I computed the mean nearest-neighbour distance and density for 11 crystals of space group Amm2 with PET-OMAD-S, using UPET, and collect the results in the following table. The mean atomic mass is not a result of my calculations. It follows directly from the formula.

```
crystal       mean atomic mass (u)  mean nearest-neighbour distance (Å)  density (g/cm³)
In2AgAuSn                    130.6                                 2.97            10.06
In2Cu                         97.7                                 2.73             7.59
In4Sb3N                      104.8                                 2.49             6.05
Na4Au2TeC                     78.2                                 2.48             5.53
Sc3Ta3Al2N2                   76.0                                 2.29             8.21
Sc3Ta3AlGaN2                  80.2                                 2.28             8.75
Hf3Nb5C2N6                    69.3                                 2.19            10.43
Sr3ZrHfTiO9                   48.3                                 2.12             6.07
Lu2AlGaB8                     44.4                                 1.95             7.59
HfWO5                         63.2                                 1.91             7.48
WGeO5                         48.1                                 1.86             6.43
```

The density is highest for Hf3Nb5C2N6, with 10.43 g/cm³, and lowest for Na4Au2TeC, with 5.53 g/cm³. Knowing the density of a crystal in this table tells me little about its mean atomic mass. For In4Sb3N the density is 6.05 g/cm³, for Sr3ZrHfTiO9 it is 6.07 g/cm³, nearly the same value. The mean atomic mass, in contrast, is 104.8 u for In4Sb3N and 48.3 u for Sr3ZrHfTiO9.